Each row of the table is one of 8 point defects in crystals that contain nitrogen. The columns give the change in volume per atom and distance to the site's neighbours. These are results of PET-MAD-S 1.6 calculations in UPET 0.3.1.

```
crystal      crystal structure                     defect  change in volume (%)  mean distance to neighbours (Å)
Ti12AlIn3N4              Im-3m                    12.5% C                 0.352                           2.0861
InN                zinc blende                   6.25% Zr                -0.092                           2.0939
TiMoN2                   P-6m2  O-doped, cell of 36 atoms                 0.189                           2.1770
ZrTi2N3                 I4/mmm  W-doped, cell of 30 atoms                 0.052                           2.2109
Nb4N3                   I4/mmm                    6.67% O                 0.245                           2.2938
MoN                   P6_3/mmc  P-doped, cell of 32 atoms                 3.476                           2.3400
Al2In2PN3                 Pmm2                   16.7% Ge                10.906                           2.3944
Hf4CN3                   Pm-3m  S-doped, cell of 32 atoms                 2.681                           2.4638
```

As a rule, a larger distance to the site's neighbours goes with a larger change in volume per atom in this table. The tendency does not hold for W-doped ZrTi2N3 and Ti12AlIn3N4 with 12.5% C. The distance to the site's neighbours of W-doped ZrTi2N3 is 2.2109 Å, that of Ti12AlIn3N4 with 12.5% C is 2.0861 Å. The change in volume per atom of W-doped ZrTi2N3 is 0.052 %, that of Ti12AlIn3N4 with 12.5% C is 0.352 %, so it is smaller for W-doped ZrTi2N3. No crystal in the table has a distance to the site's neighbours above that of S-doped Hf4CN3, which is 2.4638 Å. No crystal has one below that of Ti12AlIn3N4 with 12.5% C, which is 2.0861 Å.